## Computed lattice parameter c, band gap and lattice parameter b of crystals of space group P1 that contain nitrogen

In this experiment 14 crystals of space group P1 that contain nitrogen were calculated with PBEsol in Quantum ESPRESSO, and their lattice parameter c, band gap and lattice parameter b are set out below.

| crystal | c (Å) | band gap (eV) | b (Å) |
|---|---|---|---|
| SiGe2CN4O2 | 5.12 | 3.61 | 5.1216 |
| ZrHfW2N4O4 | 5.20 | 0.88 | 5.0451 |
| GaInP2N4O2 | 5.21 | 3.05 | 5.2106 |
| TiSi2GeN4O2 | 5.49 | 2.63 | 5.4751 |
| YZn2InSi2N6 | 5.70 | 1.89 | 5.6883 |
| Zr2HfSi3N8 | 5.75 | 2.52 | 5.7564 |
| ZrHf2Si3N8 | 5.76 | 2.62 | 5.7325 |
| Ga3In2AsN4 | 5.98 | 0.21 | 5.9317 |
| Al3Ga2InN6 | 6.09 | 2.32 | 5.5499 |
| Zn4SiGe2SnN8 | 6.45 | 1.67 | 5.4999 |
| SiGeN2O | 7.35 | 3.75 | 7.3113 |
| Zn6AlGa2BN8 | 7.53 | 0.87 | 6.3029 |
| Si2GeN4 | 7.93 | 3.67 | 7.9009 |
| In8SbAs4PN2 | 8.19 | 0.00 | 7.9550 |

On the whole, the lattice parameter c is larger where the lattice parameter b is larger. A departure from this is found for Zr2HfSi3N8 and Zn4SiGe2SnN8. Although the lattice parameter b of Zr2HfSi3N8 is larger (5.7564 Å versus 5.4999 Å), its lattice parameter c is smaller (5.75 Å versus 6.45 Å).